Density and volume per atom of crystals that contain strontium

Calculated data: density and volume per atom of 17 crystals that contain strontium. Method: PET-MAD-S 1.6. Program: UPET. Mean atomic mass comes from the formula alone, not from the calculations.

```
crystal,mean atomic mass (u),density (g/cm³),volume per atom (Å³)
SrCa2F6 (P-3m1),31.31,3.61,14.41
BaSrLi2F6 (P4/mmm),35.28,4.93,11.88
Sr2CaF6 (Immm),36.59,3.97,15.29
SrAl2Si2 (P-3m1),39.55,2.89,22.73
NaSrP (P-62m),47.19,3.10,25.28
Sr2HfTiO6 (P4/mmm),49.76,6.39,12.93
SrSnO3 (R-3),50.87,5.74,14.71
Ba2SrSeO6 (Fm-3m),53.72,6.08,14.67
SrAl2Ga2 (Imm2),56.21,4.36,21.42
SrLi4Se2I2 (P4/mmm),58.57,3.44,28.26
Sr2TaBiO6 (Amm2),66.12,6.58,16.69
SrPbS3 (R3m),78.20,5.23,24.83
SrLaGa8 (C2/m),78.43,6.40,20.36
Sr6BiSbN2 (Fm-3m),88.45,5.23,28.10
SrAuPdGe2 (I-4m2),107.25,8.71,20.46
SrLa2In (Heusler),120.06,5.99,33.30
SrHfPt2Bi2 (R3m),179.04,11.36,26.16
```

The density follows the mean atomic mass in most cases. A higher mean atomic mass tends to mean a higher density. An example that breaks the trend is SrPbS3, whose mean atomic mass of 78.20 u is higher than the 49.76 u of Sr2HfTiO6, but whose density of 5.23 g/cm³ is lower than the 6.39 g/cm³ of Sr2HfTiO6. SrPbS3: heavier atoms than Sr2HfTiO6, yet less dense. Cause: volume per atom 24.83 Å³ against 12.93 Å³. SrHfPt2Bi2 has the highest density in the table, 11.36 g/cm³. SrAl2Si2 has the lowest density, 2.89 g/cm³.